Maximum atomic spin moment and maximum gap near the Fermi level in point defects in crystals that contain oxygen, calculated values

Below are 9 point defects in crystals that contain oxygen. The columns give their maximum atomic spin moment and maximum gap near the Fermi level. These values come from r2SCAN calculations in GPAW 26.7.0. All structures had been relaxed with PBE before this step.

```
crystal     crystal structure                                      defect  max. spin moment of an atom (μB)  max. gap near the Fermi level (eV)
MgZnCdO3               Cmc2_1                                     16.7% N                             0.295                                0.41
HfTiO4                 Pmn2_1                Hf vacancy, cell of 23 atoms                             0.653                                2.28
Si2GeSnO8                Cmmm                Si vacancy, cell of 23 atoms                             0.424                                2.70
HfSi2SnO8               I-4m2                                       25% B                             0.154                                2.66
V2O5                     Pnma   O vacancy (site 1 of 4), cell of 27 atoms                             0.811                                1.78
NaLiTaNbO6                 C2           Cu interstitial, cell of 31 atoms                             0.303                                2.09
MgTi2O5                  Cmcm                Mg vacancy, cell of 47 atoms                             0.193                                2.95
SiO2                       C2  Si vacancy (site 2 of 3), cell of 23 atoms                             0.541                                4.12
LiScBi2O7                  C2                                     14.3% N                             0.411                                2.60
```

No clear link between the maximum gap near the Fermi level and the maximum atomic spin moment appears in this table. The Si vacancy in SiO2 has the largest maximum gap near the Fermi level in the table, at 4.12 eV. MgZnCdO3 with 16.7% N has the smallest, at 0.41 eV.